Results for crystals that contain cobalt: net spin moment per atom, Fermi velocity and density of states near the Fermi level

Listed below are the net spin moment per atom, Fermi velocity and density of states near the Fermi level of 8 crystals that contain cobalt, as calculated with revPBE in FLEUR. For the geometry, we used structures that had already been relaxed with PBE.

```
crystal           net moment per atom (μB)  mean Fermi velocity (×10⁵ m/s)  DOS within 0.2 eV of the Fermi level (states/eV per atom)
CoNiPt2 (Pmmm)                        0.85                            3.10                                                        1.2
CoNi2Ru (F-43m)                       1.06                            1.86                                                        1.4
FeCoNi2 (F-43m)                       1.41                            2.23                                                        1.1
Co2NiPt (I4/mmm)                      1.18                            3.08                                                        1.1
Co2NiIr (Pmmm)                        1.05                            2.42                                                        1.5
CoO (rock salt)                       1.47                            1.01                                                        2.0
MnCo (CsCl type)                      2.02                            3.27                                                        0.9
FeCo (CsCl type)                      2.27                            4.09                                                        0.7
```

The Fermi velocity and the density of states near the Fermi level tend to move in opposite directions: where the Fermi velocity is higher, the density of states near the Fermi level is usually lower. This does not hold for CoNiPt2 and FeCoNi2. The Fermi velocity of CoNiPt2 is higher (3.10 ×10⁵ m/s against 2.23 ×10⁵ m/s), but its density of states near the Fermi level of 1.2 states/eV per atom is higher than the 1.1 states/eV per atom of FeCoNi2. Of all crystals here, FeCo comes out with the lowest density of states near the Fermi level, 0.7 states/eV per atom. At the other end is CoO, with 2.0 states/eV per atom.